**Calculated volume per atom and density for crystals of two elements**

For 14 crystals of two elements we calculated the volume per atom and density with PW91 in VASP, and the table collects the results. The mean atomic mass is just the formula's atomic masses averaged, so it is not an output of the calculations.

\begin{tabular}{lrrrr}
\hline
crystal & structure & volume per atom (Å³) & density (g/cm³) & mean atomic mass (u) \\
\hline
WC & WC type & 10.6 & 15.34 & 98 \\
HfO2 & P2\_1/c & 11.7 & 10.00 & 70 \\
In2Au & antifluorite & 25.2 & 9.37 & 142 \\
PbO2 & P4\_2/mnm & 14.8 & 8.94 & 80 \\
CdO & rock salt & 13.6 & 7.83 & 64 \\
HgS & zinc blende & 27.1 & 7.14 & 116 \\
InTe & rock salt & 31.2 & 6.46 & 121 \\
GaN & wurtzite & 11.8 & 5.92 & 42 \\
BaO2 & I4/mmm & 17.3 & 5.42 & 56 \\
TiC & WC type & 10.8 & 4.59 & 30 \\
TiSi2 & Fddd & 14.2 & 4.04 & 35 \\
Al2O3 & R-3c & 8.7 & 3.88 & 20 \\
ScF3 & ReO3 type & 16.8 & 2.52 & 25 \\
SiO2 & P6\_422 & 14.0 & 2.38 & 20 \\
\hline
\end{tabular}

The density and the mean atomic mass mostly go up together here. Where the density is higher, the mean atomic mass is usually higher too. HfO2 and InTe go against the trend. HfO2 has the higher density of the two (10.00 g/cm³ versus 6.46 g/cm³), but its mean atomic mass of 70 u is lower than the 121 u we get for InTe.

You might expect InTe to be denser than HfO2, given its heavier atoms. But they take up more room, 31.2 Å³ per atom compared with 11.7 Å³, and since density is mean atomic mass over volume per atom, this decides it. The same thing happens with WC and In2Au. WC has a higher density than In2Au (15.34 g/cm³ versus 9.37 g/cm³), and still its mean atomic mass is lower, 98 u compared with 142 u. Compare the volumes per atom: 25.2 Å³ for In2Au and 10.6 Å³ for WC. The extra room in In2Au more than makes up for its heavier atoms, and because density is mean atomic mass over volume per atom, that explains why In2Au is less dense. The density spans from 2.38 g/cm³ for SiO2 up to 15.34 g/cm³ for WC.